Calculations with PBE in GPAW 26.7.0 gave the density of states near the Fermi level, band gap and density of 18 crystals that contain zinc, which are listed in the table.

```
crystal,DOS within 0.2 eV of the Fermi level (states/eV per atom),band gap (eV),density (g/cm³)
ZnNi (R-3m),0.76,0.00,8.42
ZnCo2Ge (Heusler),0.69,0.00,8.96
Zr2ZnPt (P4mm),0.63,0.00,9.77
Zn3Ga2Pt3 (Pmm2),0.42,0.00,12.61
Zn2AuSn2 (Ccc2),0.40,0.00,8.55
ZnRuB4 (Pmm2),0.39,0.00,6.31
Zn4GaAuOs2 (R-3m),0.37,0.00,12.88
ZnCd2 (I4/mmm),0.36,0.00,7.96
Zn4SbAs (P4mm),0.35,0.00,6.42
Zn5Te4Se (C2/m),0.34,0.00,6.55
MnZnBe4 (F-43m),0.32,0.00,4.52
Zn3AlPt3Sn (Amm2),0.30,0.00,12.07
ZnCu2 (C2/m),0.28,0.00,8.35
LiZn3 (P6_3/mmc),0.26,0.00,5.87
Zn2CdAsP (P4mm),0.23,0.00,5.42
Zn5Ge (R32),0.22,0.00,6.51
ZnPbSbP (Pmm2),0.16,0.00,6.07
CaZn2Sb2 (P-3m1),0.04,0.00,5.29
```

The highest density in the table belonged to Zn4GaAuOs2 (12.88 g/cm³), the lowest to MnZnBe4 (4.52 g/cm³). Where the density was higher, the density of states near the Fermi level was mostly higher too. Not every pair followed it. Zn4GaAuOs2 had a higher density than ZnNi (12.88 g/cm³ against 8.42 g/cm³), but a density of states near the Fermi level of 0.37 states/eV per atom, which was lower than the 0.76 states/eV per atom of ZnNi. Zn3AlPt3Sn compared with ZnRuB4 is an exception too. Although the density of Zn3AlPt3Sn is higher (12.07 g/cm³ against 6.31 g/cm³), its density of states near the Fermi level is lower: 0.30 states/eV per atom against 0.39 states/eV per atom.